## Calculated density of states near the Fermi level and change in volume per atom of point defects in crystals that contain titanium

Calculations with PBE in VASP gave the density of states near the Fermi level and change in volume per atom shown below for 14 point defects in crystals that contain titanium.

| crystal | crystal structure | defect | DOS within 0.4 eV of the Fermi level (states/eV per atom) | change in volume (%) |
|---|---|---|---|---|
| Hf2TiNbN4 | Pmn2_1 | 12.5% Na | 0.29 | -0.16 |
| TiTaC2 | R-3m | Cl-doped, cell of 28 atoms | 0.30 | 3.80 |
| TiTaSi4 | F222 | Mo-doped, cell of 36 atoms | 0.32 | -0.30 |
| TiNb2C3 | Immm | Cl-doped, cell of 30 atoms | 0.33 | 3.59 |
| TiTa2C3 | P-3m1 | N-doped, cell of 24 atoms | 0.34 | -0.36 |
| Hf2TiCN2 | P-3m1 | Sn-doped, cell of 24 atoms | 0.36 | 2.90 |
| HfTiSiC | Pmc2_1 | B-doped, cell of 32 atoms | 0.36 | 0.53 |
| TiWCN | P3m1 | 25% Ta | 0.38 | 1.15 |
| Ti3CN2 | P-3m1 | F-doped, cell of 24 atoms | 0.38 | 1.84 |
| ZrTiAl2Sb2 | F222 | 25% As | 0.48 | -3.45 |
| TiAlGa | I-4m2 | Sn-doped, cell of 24 atoms | 0.48 | 2.22 |
| Ti2SnC | P6_3/mmc | Pb-doped, cell of 32 atoms | 0.49 | 0.58 |
| TiNb3Mo2C3 | P3m1 | Ta-doped, cell of 36 atoms | 0.50 | 0.31 |
| Ti2WMoSi4 | Pmm2 | 25% Sb | 0.60 | 9.09 |

The density of states near the Fermi level is highest for Ti2WMoSi4 with 25% Sb, at 0.60 states/eV per atom, and lowest for Hf2TiNbN4 with 12.5% Na, at 0.29 states/eV per atom. The data give no clear link between the change in volume per atom and the density of states near the Fermi level.